**Calculated work function and density of states near the Fermi level of films that contain indium**

For 7 films that contain indium, the following table gives the work function and density of states near the Fermi level as calculated with r2SCAN in VASP. A relaxation with PBEsol provides the crystal structures used here.

| crystal | crystal structure | film | work function (eV) | DOS within 0.2 eV of the Fermi level (states/eV per atom) |
|---|---|---|---|---|
| In2BAsP2(100) | I-4m2 | 7.6 Å | 4.65 | 0.2 |
| InAu2Sb(100) | Pmmn | 8.7 Å | 4.47 | 0.3 |
| In2Te(010) | C2/m | 10.9 Å | 4.22 | 0.3 |
| InAg2Sn(010) | P2_1/m | 9.8 Å | 4.21 | 0.4 |
| Li3In2(10-11) | R-3m | 7.8 Å | 3.25 | 0.4 |
| In2Bi(11-20) | P-6m2 | 13.6 Å | 3.89 | 0.5 |
| Ca2In(010) | Pnma | 8.0 Å | 3.26 | 0.9 |

The work function ranges from 3.25 eV for Li3In2(10-11) to 4.65 eV for In2BAsP2(100). Where the density of states near the Fermi level is higher, the work function is mostly smaller. The tendency does not hold for In2Bi(11-20) and Li3In2(10-11). With 0.5 states/eV per atom against 0.4 states/eV per atom, In2Bi(11-20) has the higher density of states near the Fermi level, yet its work function is larger: 3.89 eV against 3.25 eV.